**Values of maximum gap near the Fermi level and maximum atomic spin moment for point defects in crystals that contain oxygen**

The following table covers 8 point defects in crystals that contain oxygen. It shows their calculated maximum gap near the Fermi level and maximum atomic spin moment, obtained with PBEsol in VASP. Before these calculations, each structure had been relaxed with LDA.

| crystal | crystal structure | defect | max. gap near the Fermi level (eV) | max. spin moment of an atom (μB) |
|---|---|---|---|---|
| Ti2NbVO8 | Cm | Pb-doped, cell of 36 atoms | 1.1 | 1.4 |
| Si3GeO8 | C2 | Si vacancy (site 2 of 2), cell of 23 atoms | 2.7 | 0.8 |
| NaLiNb2O6 | R3 | Na-on-Nb antisite (site 2 of 2), cell of 40 atoms | 2.2 | 0.6 |
| Be5CdO6 | Cm | Be vacancy (site 1 of 5), cell of 35 atoms | 2.9 | 0.3 |
| GeO2 | P3_221 | 16.7% Al | 3.2 | 0.2 |
| BaSrTiSnO6 | F-43m | La-doped, cell of 40 atoms | 3.4 | 0.2 |
| ZrO2 | P2_1/c | La-doped, cell of 24 atoms | 3.7 | 0.1 |
| Si2CO6 | C2 | Al-doped, cell of 36 atoms | 6.0 | 0.1 |

Sorting the rows by maximum gap near the Fermi level reveals a pattern. Crystals whose maximum gap near the Fermi level is larger tend to have a maximum atomic spin moment that is smaller, though not in every case. Not every pair fits. Compare the Si vacancy in Si3GeO8 (maximum gap near the Fermi level 2.7 eV, maximum atomic spin moment 0.8 μB) with the Na-on-Nb antisite in NaLiNb2O6 (maximum gap near the Fermi level 2.2 eV, maximum atomic spin moment 0.6 μB). The maximum gap near the Fermi level is larger for the Si vacancy in Si3GeO8, and yet the maximum atomic spin moment is larger.